### Crystals that contain oxygen: calculated density of states near the Fermi level and minimum optical phonon frequency

Listed below are 10 crystals that contain oxygen together with their density of states near the Fermi level and minimum optical phonon frequency. These values were obtained from r2SCAN calculations in the unnamed code.

```
crystal           DOS within 0.2 eV of the Fermi level (states/eV per atom)  min. optical phonon at Γ (cm⁻¹)
InCu3O2 (R-3m)                                                        0.055                               62
HgO (R3m)                                                             0.075                               19
Cd3HgO4 (Pm-3m)                                                       0.105                               78
CoPtO2 (R-3m)                                                         0.111                              164
In2O3 (P-4m2)                                                         0.193                             -105
Cd4Bi2O (I4/mmm)                                                      0.258                              -35
BaNi3O4 (Cmmm)                                                        0.443                              -83
VO2 (P4_2/mnm)                                                        0.454                             -293
Ba2SrRuO6 (R-3)                                                       0.540                               40
CuPdO2 (R-3m)                                                         0.790                              152
```

Within this set of crystals, the minimum optical phonon frequency shows no evident dependence on the density of states near the Fermi level.

Negative values in the phonon frequency table should be read as imaginary frequencies. Their presence means that the structure, as given, is not stable.